Calculated mean nearest-neighbour distance, density and formation energy of crystals that contain lead

The table below summarises the mean nearest-neighbour distance, density and formation energy of 17 crystals that contain lead. All values were obtained from PET-OMAD-S calculations performed in UPET 0.3.1.

```
crystal             structure  mean nearest-neighbour distance (Å)  density (g/cm³)  formation energy (eV/atom)
TlPbI3       cubic perovskite                                3.341            5.597                     -0.5825
La3PbTe4                Pm-3m                                3.203            7.167                     -1.1337
PbBi2Te4                I-4m2                                3.104            7.680                     -0.1363
SnPb3Te2Se2              C2/m                                3.065            7.906                     -0.4189
La3Ga2TlPb3                P3                                2.981            9.237                     -0.4861
SnPb4TeS4                 R3m                                2.956            7.478                     -0.4881
RhPb2                  I4/mcm                                2.889           13.229                     -0.0773
CdPbSe2                    Cm                                2.872            7.868                     -0.4960
ZnPb4TeSe4               P3m1                                2.793            7.675                     -0.4825
Cd2PbSe3                I-4m2                                2.692            5.900                     -0.4492
ZnPbSe2                  P3m1                                2.562            6.141                     -0.4335
Si3Ge5Pb2                Imm2                                2.464            5.776                      0.1622
Si2Ge3Pb                   Cm                                2.445            5.494                      0.1678
OsPbAsP                  P3m1                                2.419            8.828                      0.2498
Au2PbP2                  Cmcm                                2.392           10.673                     -0.1482
Cu2HgPbSeS3                P1                                2.351            6.590                     -0.2192
GeSnPb3C3                P3m1                                2.303            8.559                      1.1649
```

Of the crystals considered, TlPbI3 has the largest mean nearest-neighbour distance, at 3.341 Å, whereas GeSnPb3C3 has the smallest, at 2.303 Å. The formation energy and the mean nearest-neighbour distance broadly move in opposite directions: where the former is higher, the latter is usually smaller. PbBi2Te4 and ZnPb4TeSe4 run counter to this tendency. The formation energy of PbBi2Te4 (-0.1363 eV/atom) exceeds that of ZnPb4TeSe4 (-0.4825 eV/atom), whereas the mean nearest-neighbour distance of PbBi2Te4 (3.104 Å) is larger than that of ZnPb4TeSe4 (2.793 Å).